The table lists the Young's modulus, minimum optical phonon frequency and Poisson's ratio of 12 crystals that contain vanadium, which we calculate with PET-OMat-S in UPET 0.3.1.

\begin{tabular}{lrrrr}
\hline
crystal & structure & Young's modulus (GPa) & min. optical phonon at Γ (cm⁻¹) & Poisson's ratio \\
\hline
Hf3VSi8 & C222 & 233.64 & 118.8 & 0.225 \\
VSi5C6 & P3m1 & 328.01 & 100.9 & 0.234 \\
VSn3S8 & R-3m & 58.05 & 45.0 & 0.241 \\
HfTaVC2 & R3m & 326.91 & 104.7 & 0.249 \\
TaVP2 & Imm2 & 268.13 & 174.0 & 0.250 \\
TiVSi4 & Amm2 & 209.20 & 174.5 & 0.254 \\
GdV2Ge2 & I4/mmm & 127.32 & 122.6 & 0.311 \\
Hf2VMn4W & R-3m & 200.72 & 121.0 & 0.326 \\
VBC & P-6m2 & 251.23 & 232.1 & 0.347 \\
ZrVC2 & P-6m2 & 170.53 & 226.4 & 0.350 \\
TiVMnNi & P4mm & 153.82 & 148.4 & 0.357 \\
V2W & I4/mmm & 115.77 & 193.6 & 0.406 \\
\hline
\end{tabular}

As a tendency, the table pairs a higher minimum optical phonon frequency with a higher Poisson's ratio. TaVP2 and Hf2VMn4W go against this tendency: TaVP2 has the higher minimum optical phonon frequency (174.0 cm⁻¹ against 121.0 cm⁻¹), yet its Poisson's ratio is lower, 0.250 against 0.326.

VBC has the highest minimum optical phonon frequency in the table, 232.1 cm⁻¹, and VSn3S8 has the lowest minimum optical phonon frequency, 45.0 cm⁻¹. The minimum optical phonon frequency of Hf3VSi8 is 118.8 cm⁻¹ and that of Hf2VMn4W is 121.0 cm⁻¹, almost the same, yet the Poisson's ratio differs clearly, 0.225 against 0.326.